For 10 crystals of space group P-4m2, the band gaps below were calculated with HSEsol in VASP. Before these calculations, each structure was relaxed with PBEsol. The column for mean atomic mass is derived from the formula alone.

| crystal | band gap (eV) | mean atomic mass (u) |
|---|---|---|
| Pb2SeS | 0.7 | 131 |
| InAlSb2 | 1.3 | 96 |
| In2SbP | 0.4 | 96 |
| Zn2TeSe | 1.9 | 84 |
| Ga2SbP | 0.8 | 73 |
| GaCuSe2 | 0.9 | 73 |
| AlSbP2 | 0.0 | 53 |
| Al2SbP | 1.2 | 52 |
| LaNbO4 | 2.7 | 49 |
| B2AsN | 0.6 | 28 |

There is no evident relation between band gap and mean atomic mass in these data. Series with one element replaced down its group: Al2SbP 1.2 eV, Ga2SbP 0.8 eV, In2SbP 0.4 eV. Each step lowers the band gap.